**Crystals of two elements: computed density, band gap and volume per atom**

For 9 crystals of two elements, density, band gap and volume per atom were calculated with PBEsol0 in VASP. The table sums up what came out. The average atomic mass needs no calculation of this kind, since the formula fixes it.

<table>
<tr><th>crystal</th><th>structure</th><th>density (g/cm³)</th><th>mean atomic mass (u)</th><th>band gap (eV)</th><th>volume per atom (Å³)</th></tr>
<tr><td>PbF2</td><td>fluorite</td><td>8.0</td><td>81.7</td><td>6.33</td><td>16.89</td></tr>
<tr><td>CdS</td><td>zinc blende</td><td>4.9</td><td>72.2</td><td>2.69</td><td>24.63</td></tr>
<tr><td>BAs</td><td>zinc blende</td><td>5.3</td><td>42.9</td><td>2.42</td><td>13.35</td></tr>
<tr><td>ZnO</td><td>rock salt</td><td>7.1</td><td>40.7</td><td>3.45</td><td>9.52</td></tr>
<tr><td>MgS</td><td>zinc blende</td><td>2.1</td><td>28.2</td><td>5.16</td><td>22.25</td></tr>
<tr><td>CaF2</td><td>fluorite</td><td>3.3</td><td>26.0</td><td>10.14</td><td>13.17</td></tr>
<tr><td>MgO</td><td>rock salt</td><td>3.7</td><td>20.2</td><td>7.43</td><td>9.08</td></tr>
<tr><td>BN</td><td>zinc blende</td><td>3.6</td><td>12.4</td><td>6.45</td><td>5.77</td></tr>
<tr><td>Li2O</td><td>antifluorite</td><td>2.1</td><td>10.0</td><td>7.33</td><td>7.80</td></tr>
</table>

Sorting by mean atomic mass mostly sorts by volume per atom as well: crystals with a higher mean atomic mass generally show a larger volume per atom. BAs goes against this: its mean atomic mass is higher than that of MgS (42.9 u against 28.2 u), yet its volume per atom is smaller (13.35 Å³ against 22.25 Å³).